# Computed mean nearest-neighbour distance and static permittivity across crystals with the rock-salt structure

The table lists the mean nearest-neighbour distance and static permittivity of 9 crystals with the rock-salt structure, calculated with AM05 in VASP.

| crystal | mean nearest-neighbour distance (Å) | static relative permittivity |
|---|---|---|
| SrO | 2.58 | 21 |
| AlN | 2.02 | 18 |
| CaO | 2.39 | 17 |
| MgS | 2.59 | 15 |
| BaSe | 3.29 | 14 |
| CaS | 2.83 | 12 |
| NaI | 3.24 | 8 |
| NaBr | 3.00 | 7 |
| KCl | 3.18 | 6 |

Across the table, the mean nearest-neighbour distance generally falls as the static permittivity rises. The tendency does not hold for BaSe and NaBr. Although BaSe has the higher static permittivity, 14 compared with 7, its mean nearest-neighbour distance of 3.29 Å is larger than the 3.00 Å of NaBr.